# Lattice parameter a and density of crystals of space group P3m1 that contain carbon

This table gathers calculated values of lattice parameter a and density for 12 crystals of space group P3m1 that contain carbon. The calculations used PBEsol and were run in GPAW. Mean atomic masses are taken from the chemical formulas rather than from the calculations.

| crystal | mean atomic mass (u) | a (Å) | density (g/cm³) |
|---|---|---|---|
| Ge3Sn2C | 77.89 | 3.95 | 5.810 |
| BaSnCO | 71.01 | 3.78 | 5.785 |
| Zr2Si4Ge3C3 | 45.73 | 3.73 | 4.356 |
| HfTiC2 | 62.59 | 3.72 | 7.798 |
| PtSnPb4C4 | 119.06 | 3.66 | 10.343 |
| Ge3C | 57.48 | 3.61 | 5.581 |
| SiGe2C | 46.34 | 3.54 | 4.725 |
| VSiSnC | 52.44 | 3.32 | 5.043 |
| Ta5Ge3PbC3 | 113.82 | 3.21 | 10.669 |
| HfNb5Ge3C3 | 74.75 | 3.19 | 7.344 |
| GeSiC2 | 31.18 | 3.16 | 4.622 |
| TiTaMoC3 | 60.13 | 3.08 | 9.651 |

Among these crystals, Ge3Sn2C has the largest lattice parameter a (3.95 Å) and TiTaMoC3 the smallest (3.08 Å). No clear trend links the mean atomic mass to the lattice parameter a within this table. The 4 crystals that contain tin have a mean lattice parameter a of 3.68 Å, compared with 3.41 Å for the rest.